## Calculation of minimum direct gaps for crystals that contain nitrogen

Calculations were carried out with FLEUR MaX-R8.1 at the WC level for 13 crystals that contain nitrogen. The minimum direct gaps obtained are listed below. All structures had been relaxed previously, using r2SCAN. Unlike the other quantities, the mean atomic mass follows from the composition alone and was not obtained from the calculations.

\begin{tabular}{lrr}
\hline
crystal & minimum direct gap (eV) & mean atomic mass (u) \\
\hline
TiCdN2 (P3m1) & 0.6 & 47.07 \\
ZrCdN2 (P3m1) & 1.2 & 57.91 \\
GaN (zinc blende) & 1.7 & 41.87 \\
GaAl3N4 (P3m1) & 3.3 & 25.84 \\
ScInN2 (Pmmn) & 1.9 & 46.95 \\
Y2Al3N5 (Immm) & 1.2 & 32.88 \\
YAl4N5 (I4/m) & 2.6 & 26.69 \\
MgZrN2 (P3m1) & 2.9 & 35.89 \\
BeAl2SiN4 (I-42m) & 3.3 & 18.39 \\
ScInN2 (P4/nmm) & 0.6 & 46.95 \\
Si3N4 (P6\_3/m) & 4.4 & 20.04 \\
YSc2InN4 (I-4m2) & 0.7 & 43.71 \\
AlCuNF (P3m1) & 1.2 & 30.88 \\
\hline
\end{tabular}

A higher mean atomic mass is, in most cases, accompanied by a smaller minimum direct gap. ScInN2 (Pmmn) goes against this: its mean atomic mass is higher than that of Y2Al3N5 (46.95 u against 32.88 u), yet its minimum direct gap is larger (1.9 eV against 1.2 eV). An exception is likewise recorded for ZrCdN2 relative to ScInN2 (P4/nmm). The higher mean atomic mass belongs to ZrCdN2, at 57.91 u against 46.95 u, yet a minimum direct gap of 1.2 eV is obtained for ZrCdN2, which is larger than the 0.6 eV of ScInN2 (P4/nmm).